Minimum direct gaps for a set of crystals of three elements

For 12 crystals of three elements I computed minimum direct gaps at the GLLB-SC level in GPAW. The table gives the values. The crystal structures were relaxed beforehand with PBEsol. The column with the mean atomic mass comes from the formulas, not from the calculations.

```
crystal          mean atomic mass (u)  minimum direct gap (eV)
SrZn2P2 (P-3m1)                    56                    1.510
Sc4Te3Se3 (C2)                     80                    1.672
PdPtBr4 (Pc)                      104                    1.942
NaSbO3 (Pnma)                      39                    3.260
Sr2PI (R-3m)                       83                    3.395
BaTiO3 (P4mm)                      47                    4.128
CaMg2N2 (P-3m1)                    23                    4.242
LiAgCl2 (R-3m)                     46                    5.351
Ge2CN4 (Aea2)                      30                    5.509
ZnCd3F8 (Cmmm)                     46                    5.873
Li4TiO4 (Cmcm)                     16                    7.402
NaAsF6 (R-3)                       26                    9.343
```

I find the largest minimum direct gap for NaAsF6 (9.343 eV) and the smallest for SrZn2P2 (1.510 eV). On the whole, a larger minimum direct gap goes with a lower mean atomic mass in this table. An exception is ZnCd3F8: its minimum direct gap (5.873 eV) is larger than that of CaMg2N2 (4.242 eV), yet its mean atomic mass (46 u) is higher than that of CaMg2N2 (23 u).